**Crystals of two elements: bulk modulus, volume per atom and elastic constant C33**

For this report, 16 crystals of two elements were studied. Their bulk modulus, volume per atom and elastic constant C33, as calculated with PBEsol in VASP, are shown in the table.

| crystal | bulk modulus (GPa) | volume per atom (Å³) | C33 (GPa) |
|---|---|---|---|
| LiCl (wurtzite) | 26.13 | 20.119 | 35.2 |
| Sr2N (R-3m) | 27.49 | 28.685 | 45.3 |
| In2Te5 (I4/m) | 19.94 | 33.212 | 54.1 |
| BaS3 (P-42_1m) | 41.13 | 24.014 | 66.1 |
| MgS (R3m) | 58.37 | 22.538 | 85.2 |
| LaI (NiAs type) | 52.13 | 31.253 | 93.1 |
| TaSe4 (P4/mcc) | 55.25 | 22.042 | 139.1 |
| MgO (P4_2/mnm) | 113.77 | 12.408 | 208.2 |
| Ag3Pd (P-6m2) | 136.44 | 16.049 | 222.4 |
| Al2Rh (P4/mmm) | 138.02 | 16.569 | 342.6 |
| TaPd (P4/mmm) | 230.69 | 15.764 | 371.6 |
| BAs (wurtzite) | 141.19 | 13.613 | 375.4 |
| NbMo3 (P4/mmm) | 257.53 | 15.800 | 461.0 |
| NbW4 (I4/mmm) | 296.34 | 16.031 | 501.3 |
| TiO (NiAs type) | 250.28 | 9.351 | 618.5 |
| WN2 (P6_3/mmc) | 380.33 | 9.443 | 1015.5 |

The bulk modulus ranges from 19.94 GPa for In2Te5 up to 380.33 GPa for WN2. There is a general tendency for the bulk modulus and the elastic constant C33 to rise together, so a higher bulk modulus usually comes with a higher elastic constant C33. LiCl and In2Te5 go against this tendency. LiCl has the higher bulk modulus of the two (26.13 GPa against 19.94 GPa), but its elastic constant C33 (35.2 GPa) is lower than that of In2Te5 (54.1 GPa).